We report the gap between filled and empty levels and maximum atomic spin moment of 7 point defects in crystals that contain hafnium. All values were obtained from r2SCAN calculations performed with VASP.

```
crystal	crystal structure	defect	gap between filled and empty levels (eV)	max. spin moment of an atom (μB)
Hf2SiGeO8	I-4	Nb-doped, cell of 24 atoms	1.603	0.803
Zr3Hf3N4O6	Cm	11.1% V	1.016	1.029
Hf3N4	I-43d	16.7% Mn	0.493	2.858
HfS2	I-42d	Nb-doped, cell of 30 atoms	0.430	0.631
HfO2	Pca2_1	Mg-doped, cell of 24 atoms	0.333	0.585
HfW2O8	P-3m1	Ta-doped, cell of 33 atoms	0.000	0.544
Zr2HfTiO8	P2	F-doped, cell of 48 atoms	0.000	0.258
```

In general, the maximum atomic spin moment is larger where the gap between filled and empty levels is larger, although the relation is not strict. One departure from the trend concerns Nb-doped Hf2SiGeO8 and Hf3N4 with 16.7% Mn: the gap between filled and empty levels of Nb-doped Hf2SiGeO8 is larger (1.603 eV versus 0.493 eV), yet its maximum atomic spin moment (0.803 μB) is smaller than that of Hf3N4 with 16.7% Mn (2.858 μB).